Computed maximum zone-centre phonon frequency without LO shift, density and electronic permittivity for a set of crystals that contain aluminium

For 7 crystals that contain aluminium, the maximum zone-centre phonon frequency without LO shift, density and electronic permittivity listed here were calculated with r2SCAN, using the unnamed plane-wave code.

```
crystal	max. phonon at Γ, no LO shift (cm⁻¹)	density (g/cm³)	electronic relative permittivity
ScAl2InO6 (Cm)	805.4	4.8	3.709
GaAlN2 (Pmc2_1)	732.2	4.8	4.755
Sc4AlGaN6 (C2/m)	678.8	4.7	8.219
AlAuS2 (P6_3/mmc)	504.6	6.2	7.019
AlN (rock salt)	466.7	4.1	4.749
AlAgS2 (I-42d)	440.8	3.9	5.263
AlAs (zinc blende)	357.7	3.7	8.219
```

Between AlAs and AlAuS2 lies the full spread in density, from 3.7 g/cm³ to 6.2 g/cm³. Broadly, the density and the maximum zone-centre phonon frequency without LO shift move in the same direction: the higher the one, the higher the other, with some exceptions. An exception appears with AlAuS2 and ScAl2InO6. Although AlAuS2 has the higher density (6.2 g/cm³ against 4.8 g/cm³), its maximum zone-centre phonon frequency without LO shift of 504.6 cm⁻¹ is lower than the 805.4 cm⁻¹ of ScAl2InO6.